The table lists the change in volume per atom and distance to the site's neighbours of 15 point defects in crystals that contain arsenic, calculated with PBE in GPAW.

```
crystal    crystal structure                                                             defect  change in volume (%)  mean distance to neighbours (Å)
GaIn2As3                P3m1                                                           16.7% Te                 6.682                             2.94
ZrHfAs2                P-6m2                                                             25% Sb                 5.613                             2.89
CaZn2As2               P-3m1                                         Sb-doped, cell of 30 atoms                 4.092                             2.84
GaInSbAs                P3m1                                                             25% Sn                 1.490                             2.78
Al2SbAs                   Cm                                                           16.7% Ge                 1.405                             2.69
Al2AsP                  P3m1                                         Te-doped, cell of 36 atoms                 1.397                             2.69
In2AsP                    Cm                                                           8.33% Sn                 1.201                             2.65
AlGaInAs3                 Cm                                         Hg-doped, cell of 24 atoms                 1.713                             2.65
InAs             zinc blende                                                             25% Mg                -1.853                             2.63
AlGaSbAs                Pmm2  Sn-doped, −3% biaxial strain in the (001) plane, cell of 32 atoms                 0.382                             2.61
Ga2AsP                   R3m                                         In-doped, cell of 32 atoms                 1.415                             2.59
Ga2SbAs                 P3m1                                         Zn-doped, cell of 36 atoms                -0.491                             2.56
Na2Re2AsP               P4mm  Se-doped, +3% biaxial strain in the (001) plane, cell of 24 atoms                 0.393                             2.55
PdAs2                   Pa-3                                                            12.5% S                -0.559                             2.50
Al3AsP2                   Cm                                                              25% S                -0.739                             2.44
```

- Crystals with a larger distance to the site's neighbours tend to have a larger change in volume per atom as well.
- InAs with 25% Mg and Se-doped Na2Re2AsP run against this tendency. InAs with 25% Mg has the larger distance to the site's neighbours of the two (2.63 Å against 2.55 Å), yet its change in volume per atom is smaller (-1.853 % against 0.393 %).
- The change in volume per atom is largest for GaIn2As3 with 16.7% Te and smallest for InAs with 25% Mg.